Crystals of two elements: net spin moment per atom and Fermi velocity

The table lists the net spin moment per atom and Fermi velocity of 7 crystals of two elements, calculated with PBEsol in CP2K 2026.2. The column of mean atomic mass is derived from the formula alone.

| crystal | mean atomic mass (u) | net moment per atom (μB) | mean Fermi velocity (×10⁵ m/s) |
|---|---|---|---|
| Ni2Pd (P-3m1) | 74.60 | 0.6 | 2.60 |
| MnNi (P4/mmm) | 56.82 | 2.2 | 3.57 |
| Fe3Ni (Cu3Au type) | 56.56 | 1.8 | 2.78 |
| NiPt (P4/mmm) | 126.89 | 0.5 | 3.36 |
| FePt (CsCl type) | 125.46 | 1.7 | 3.23 |
| FePd (NiAs type) | 81.13 | 1.6 | 3.53 |
| MnTe (NiAs type) | 91.27 | 0.0 | 3.58 |

No clear link between Fermi velocity and mean atomic mass is visible here. Though MnNi and MnTe differ little in Fermi velocity (3.57 ×10⁵ m/s against 3.58 ×10⁵ m/s), their mean atomic masses differ clearly (56.82 u against 91.27 u). The Fermi velocity is highest for MnTe (3.58 ×10⁵ m/s) and lowest for Ni2Pd (2.60 ×10⁵ m/s). Average Fermi velocity of the 4 crystals that contain nickel: 3.08 ×10⁵ m/s. Of the others: 3.45 ×10⁵ m/s.